Results for crystals that contain silicon: transverse speed of sound, elastic constant C12 and estimated Vickers hardness

The values below were calculated, not measured. They cover transverse speed of sound, elastic constant C12 and estimated Vickers hardness for 8 crystals that contain silicon and were obtained with r2SCAN in VASP.

```
crystal,structure,transverse speed of sound (km/s),C12 (GPa),estimated Vickers hardness (GPa)
SiGe2Sn,P-4m2,3.1,20,7
Si2GeSn,P-4m2,3.5,22,8
Si2C,P3m1,5.6,33,14
SiGe,R-3m,4.0,44,10
SiGe7,P-43m,3.4,47,9
Si3Ge,P3m1,4.6,49,10
Si13Sn,R3,4.9,49,10
Si13Ge,R3,5.2,51,10
```

The transverse speed of sound ranged from 3.1 km/s for SiGe2Sn to 5.6 km/s for Si2C. Where the transverse speed of sound was higher, the estimated Vickers hardness was mostly higher too. Against this tendency, Si2GeSn had a higher transverse speed of sound than SiGe7 (3.5 km/s and 3.4 km/s) but a lower estimated Vickers hardness (8 GPa and 9 GPa).